**Mean nearest-neighbour distance, minimum optical phonon frequency and elastic constant C33 of crystals that contain tin**

The table lists the mean nearest-neighbour distance, minimum optical phonon frequency and elastic constant C33 of 6 crystals that contain tin. All values were calculated with WC in SIESTA 5.4.2.

| crystal | structure | mean nearest-neighbour distance (Å) | min. optical phonon at Γ (cm⁻¹) | C33 (GPa) |
|---|---|---|---|---|
| SnO2 | rutile | 2.0888 | 51.29 | 375.66 |
| ZnSnS2 | R-3m | 2.6379 | 48.22 | 116.97 |
| MgHgSn2As4 | I-4 | 2.6370 | 35.05 | 69.99 |
| ZnSnTeSe | P3m1 | 2.6382 | 18.50 | 54.59 |
| LiAgSnSb2 | P-4m2 | 2.8081 | 29.74 | 53.34 |
| LiHgSnSb2 | P-4m2 | 2.9017 | 31.76 | 37.50 |

A larger mean nearest-neighbour distance usually means a lower elastic constant C33 in this table. The link is a tendency, not an exact one. Compare ZnSnS2 with MgHgSn2As4. The mean nearest-neighbour distance of ZnSnS2 is larger, 2.6379 Å against 2.6370 Å. But the elastic constant C33 of ZnSnS2 is higher, 116.97 GPa against 69.99 GPa. SnO2 has the highest elastic constant C33 here, 375.66 GPa. LiHgSnSb2 has the lowest, 37.50 GPa.